Computed formation energy, band gap on the k-point mesh and maximum atomic spin moment across a set of crystals of space group P4/nmm

This table reports the formation energy, band gap on the k-point mesh and maximum atomic spin moment of 17 crystals of space group P4/nmm, calculated with PBE+U using VASP 6.6.1. Gaps under 0.1 eV are given as zero.

```
crystal	formation energy (eV/atom)	gap on the k-point mesh (eV)	max. spin moment of an atom (μB)
CsRbFe2F8	-2.857	3.63	4.4
LaMgCrO4	-3.118	3.02	2.9
CsRbCo2F8	-2.568	2.29	3.2
FePb2O3F	-1.769	2.07	4.2
LiCo2SbO4	-1.585	1.63	2.6
LiCo2BiO4	-1.495	1.37	2.6
Na2MnGeO5	-1.956	1.17	3.0
LiFePd2O4	-1.256	1.12	4.2
GdInSe2O	-2.058	0.70	6.8
Mn2AgBiO4	-1.405	0.51	4.5
NaScMn2O4	-2.256	0.31	4.5
EuNi2GeSb	-0.482	0.00	6.7
CrAg2GeO5	-1.379	0.00	2.7
MnAg2SiO5	-1.670	0.00	3.9
GdOs2As2	-0.352	0.00	6.9
EuCo4Ni6Si2	-0.195	0.00	6.6
GdPdPtAs2	-0.762	0.00	6.9
```

Among these crystals, EuCo4Ni6Si2 has the highest formation energy, -0.195 eV/atom, and LaMgCrO4 the lowest formation energy, -3.118 eV/atom. Moving to entries with a higher formation energy, one usually finds that the band gap on the k-point mesh is smaller.

Compared with NaScMn2O4, LiCo2SbO4 has a higher formation energy (-1.585 eV/atom vs. -2.256 eV/atom) and still a larger band gap on the k-point mesh (1.63 eV vs. 0.31 eV), contrary to the trend. Splitting the table into the 3 crystals that contain fluorine and the rest gives mean values of formation energy of -2.398 eV/atom and -1.426 eV/atom, respectively.